For this exercise we calculated the density and mean nearest-neighbour distance of 10 crystals that contain phosphorus with PET-OMAD-S, using UPET 0.3.1, and collected the results in the table. The mean atomic mass in the table is not a result of the calculations. It follows from the formula alone.

| crystal | structure | density (g/cm³) | mean atomic mass (u) | mean nearest-neighbour distance (Å) |
|---|---|---|---|---|
| Ga3InBi2SbP | Cm | 6.4 | 111.8 | 2.55 |
| BePbAsP | R3m | 6.1 | 80.5 | 2.36 |
| In3AsPN | Imm2 | 5.7 | 77.4 | 2.40 |
| BaInP | I4_1md | 5.4 | 94.4 | 2.89 |
| CdGeAsP | P1 | 5.0 | 72.7 | 2.40 |
| AlIn3As2P2 | Cm | 4.8 | 72.9 | 2.49 |
| ZnSnP2 | I-42d | 4.6 | 61.5 | 2.40 |
| Al2In2As3P | Cm | 4.5 | 67.4 | 2.47 |
| Ba3SbP | Pmm2 | 4.1 | 112.9 | 3.23 |
| B6P | R-3m | 2.6 | 13.7 | 1.76 |

Crystals with a larger mean nearest-neighbour distance mostly have a higher mean atomic mass as well, although this is a tendency rather than a strict rule. A counterexample is found in Al2In2As3P and BePbAsP: 2.47 Å against 2.36 Å in mean nearest-neighbour distance, so Al2In2As3P has the larger mean nearest-neighbour distance, but 67.4 u against 80.5 u in mean atomic mass, so its mean atomic mass is lower. The mean nearest-neighbour distance is largest for Ba3SbP, at 3.23 Å, and smallest for B6P, at 1.76 Å.